Below are the calculated work function and density of states near the Fermi level of 18 films that contain molybdenum. All values come from PBEsol calculations in GPAW.

| crystal | crystal structure | film | work function (eV) | DOS within 0.2 eV of the Fermi level (states/eV per atom) |
|---|---|---|---|---|
| Mo2O3(10-11) | – | 10 Å, O at the surface | 4.096 | 0.354 |
| GaMo4S8(001) | F-43m | 4.8 Å | 4.817 | 0.374 |
| Ta3Mo2B5(001) | – | 8 Å, Mo at the surface | 4.137 | 0.545 |
| MoN(10-10) | NiAs type | 5.0 Å | 5.076 | 0.573 |
| CoMo2S4(100) | C2/m | 11.0 Å | 3.886 | 0.582 |
| TaWMoSi6(100) | Fmm2 | 9.1 Å | 4.298 | 0.586 |
| HfMoN2(11-20) | P-6m2 | 8.9 Å | 3.968 | 0.619 |
| WMoN2(11-20) | P-6m2 | 7.1 Å | 4.514 | 0.624 |
| VMoGe4(100) | P2_1/m | 18.9 Å | 4.761 | 0.636 |
| MoP2(100) | C2/m | 3.7 Å | 4.678 | 0.642 |
| NbW3Mo(100) | – | 13 Å, Nb at the surface | 3.726 | 0.694 |
| TiMoSi2(100) | Pmn2_1 | 7.9 Å | 4.363 | 0.726 |
| Ta2WMo(010) | Immm | 9.2 Å | 4.809 | 0.769 |
| Ni4WMo(100) | C2/m | 15.2 Å | 5.215 | 0.912 |
| Ti2ReMoSi2(10-10) | – | 8 Å, Mo at the surface | 4.494 | 0.916 |
| WMo2(010) | – | 9 Å, Mo at the surface | 4.787 | 0.927 |
| WMo3(010) | Immm | 4.4 Å | 4.515 | 1.084 |
| ReMo4(100) | C2/m | 6.4 Å | 4.306 | 1.241 |

Ni4WMo(100) shows the largest work function in the table, 5.215 eV, while NbW3Mo(100) shows the smallest, 3.726 eV. For these crystals, the work function and the density of states near the Fermi level appear unrelated. For TaWMoSi6(100) and ReMo4(100), the work function is 4.298 eV and 4.306 eV, nearly the same, whereas the density of states near the Fermi level is 0.586 states/eV per atom and 1.241 states/eV per atom.